### Computed work function, surface energy and mean nearest-neighbour distance of films that contain tantalum

Listed are 15 films that contain tantalum with their work function, surface energy and mean nearest-neighbour distance, all calculated with LDA as implemented in GPAW.

\begin{tabular}{lrrrrr}
\hline
crystal & crystal structure & film & work function (eV) & surface energy (J/m²) & mean nearest-neighbour distance (Å) \\
\hline
TaNbW2O8(010) & Cmmm & 7.0 Å & 5.49 & 1.4 & 1.93 \\
TaNbN2(010) & Imm2 & 7.2 Å & 4.98 & 3.8 & 2.08 \\
TaMnGe4(100) & C2/m & 4.1 Å & 4.70 & 1.4 & 2.57 \\
TiTaSi2Ge2(110) & F222 & 4.2 Å & 4.67 & 1.6 & 2.50 \\
TaN(11-20) & WC type & 8.7 Å & 4.66 & 3.6 & 2.13 \\
HfTaSi4(100) & Pmma & 3.6 Å & 4.62 & 1.9 & 2.46 \\
TaSiGe(010) & Fdd2 & 4.4 Å & 4.46 & 2.1 & 2.53 \\
Ta2NbC3(10-10) & P-3m1 & 10.8 Å & 4.45 & 3.9 & 2.10 \\
TaSi2(0001) & P6\_222 & 6.5 Å & 4.42 & 2.7 & 2.57 \\
TaPbSe2(11-20) & P-6m2 & 10.2 Å & 4.31 & 1.1 & 2.63 \\
TaNbC2(11-20) & R-3m & 7.8 Å & 4.21 & 3.8 & 2.12 \\
HfTaC2(11-20) & R-3m & 4.8 Å & 4.14 & 4.1 & 2.16 \\
TaNbWC3(110) & I4mm & 6.6 Å & 4.13 & 1.8 & 2.10 \\
Ta3Nb2(001) & C2/m & 5.1 Å & 4.09 & 2.8 & 2.69 \\
TaVF(010) & Cm & 7.6 Å & 3.99 & 1.9 & 2.09 \\
\hline
\end{tabular}

No clear link between surface energy and work function appears among these crystals. Among these crystals, the largest work function belongs to TaNbW2O8(010) and the smallest work function to TaVF(010). The 4 crystals that contain carbon have a mean work function of 4.23 eV, the others one of 4.58 eV.